The table lists the maximum gap near the Fermi level and distance to the site's neighbours of 15 aluminium-doped crystals, which we calculate with PBEsol in the unnamed plane-wave code.

```
crystal     crystal structure                                                               defect  max. gap near the Fermi level (eV)  mean distance to neighbours (Å)
ZnCdTe2                    Cm                                           Al-doped, cell of 32 atoms                                0.77                           2.6678
Si2Ge3SnN8                R3m                                           Al-doped, cell of 28 atoms                                1.98                           2.0113
MgZn2O3                 I-4m2  Al-doped, −2.4% biaxial strain in the (001) plane, cell of 54 atoms                                1.30                           1.7996
ZnCd3SeS3                Ima2                                           Al-doped, cell of 32 atoms                                0.89                           2.3318
MgZn2CdS4                P3m1                                           Al-doped, cell of 32 atoms                                1.93                           2.2898
Mg3Zn2O5                 R-3m                                           Al-doped, cell of 70 atoms                                2.40                           1.9670
MgZnO2                  P-4m2                                           Al-doped, cell of 32 atoms                                1.81                           1.8016
TiSiN2O                    Cc                                           Al-doped, cell of 30 atoms                                2.57                           1.8331
MgZn7O8                  Amm2                                           Al-doped, cell of 32 atoms                                0.89                           1.8027
SiGe3O8                  C2/m                                           Al-doped, cell of 48 atoms                                2.31                           1.8874
GaN               zinc blende                                           Al-doped, cell of 32 atoms                                1.84                           1.8975
GaAgO2                 Pna2_1                                           Al-doped, cell of 32 atoms                                0.25                           1.7712
Si5SnC6                  P3m1                                           Al-doped, cell of 48 atoms                                0.88                           1.9671
SiGeO4                   Cmmm  Al-doped, −1.5% biaxial strain in the (001) plane, cell of 48 atoms                                3.31                           1.8686
MgCoGeO4                 Imma                                           Al-doped, cell of 28 atoms                                0.57                           1.9365
```

The distance to the site's neighbours is largest for Al-doped ZnCdTe2, at 2.6678 Å, and smallest for Al-doped GaAgO2, at 1.7712 Å. In this table, distance to the site's neighbours and maximum gap near the Fermi level show no clear relation.